Computed band gap and ionisation energy, films that contain potassium

Below are band gap and ionisation energy of 17 films that contain potassium. All values come from PBEsol calculations run in VASP 6.6.1.

| crystal | crystal structure | film | band gap (eV) | ionisation energy (eV) |
|---|---|---|---|---|
| CsKS(110) | half-Heusler | 13.7 Å | 1.76 | 3.26 |
| KCdSb(100) | P4/nmm | 7.2 Å | 0.26 | 3.39 |
| KLaTiO4(100) | P4/nmm | 7.6 Å | 2.94 | 4.62 |
| K2PtH4(100) | I4/mmm | 5.7 Å | 3.03 | 4.82 |
| K3Ca3Se2C3O7F3(11-20) | – | 8 Å, Se at the surface | 2.87 | 5.08 |
| KBrO3(11-20) | R3m | 14.8 Å | 3.87 | 6.47 |
| KHgSb(11-20) | P6_3/mmc | 4.8 Å | 0.96 | 3.58 |
| KC(100) | Immm | 9.3 Å | 2.96 | 3.79 |
| RbKH2(001) | – | 11 Å, Rb at the surface | 2.51 | 3.18 |
| KAgTe(100) | P4/nmm | 14.2 Å | 0.84 | 3.55 |
| KSbS2(001) | C2/c | 5.8 Å | 1.28 | 4.86 |
| KInI2(010) | – | 12 Å, K at the surface | 1.32 | 3.47 |
| K2MgH2F2(001) | I4/mmm | 6.6 Å | 3.45 | 4.19 |
| K2ZnCdBi2(11-20) | P-6m2 | 4.8 Å | 1.01 | 3.63 |
| K4HgP2(11-20) | R-3m | 5.6 Å | 0.64 | 2.15 |
| RbK2Cl3(110) | I4/mmm | 12.7 Å | 4.91 | 6.14 |
| KScO2(11-20) | R-3m | 8.0 Å | 2.54 | 3.69 |

As a rule, though not without exceptions, a crystal with a larger band gap also has a higher ionisation energy. The comparison between RbKH2(001) and KHgSb(11-20) breaks the pattern. The band gap is 2.51 eV for RbKH2(001) and 0.96 eV for KHgSb(11-20), but the ionisation energy of RbKH2(001), 3.18 eV, is lower than the 3.58 eV found for KHgSb(11-20). KC(100) against KSbS2(001) breaks the tendency too. The band gap of KC(100) is larger (2.96 eV vs. 1.28 eV), but its ionisation energy, 3.79 eV, is lower than the 4.86 eV of KSbS2(001).